### Minimum direct gaps in a set of crystals of space group P3m1

For 11 crystals of space group P3m1 the calculated minimum direct gaps are given below. The calculations used PBE and were run in CP2K. All structures had first been relaxed using rev-vdW-DF2. The mean atomic mass column comes from the formulas, not from the calculations.

| crystal | mean atomic mass (u) | minimum direct gap (eV) |
|---|---|---|
| ZrSnS4 | 56 | 1.6 |
| HfSnSeS3 | 79 | 1.4 |
| WMoSe3S | 91 | 1.4 |
| PtSO | 81 | 1.2 |
| BaSnCO | 71 | 0.8 |
| WMoTeSe3 | 107 | 0.6 |
| Ge2BiSbS5 | 71 | 0.5 |
| ZrZnGe2O5 | 42 | 0.5 |
| ZrTiS4 | 45 | 0.5 |
| HfZnGe2O5 | 52 | 0.4 |
| Ge2BiSbSe5 | 97 | 0.2 |

Sorting by minimum direct gap does not bring the mean atomic masses into any recognisable order. Averaged over the 4 crystals that contain germanium, the minimum direct gap is 0.4 eV. For the rest it is 1.1 eV.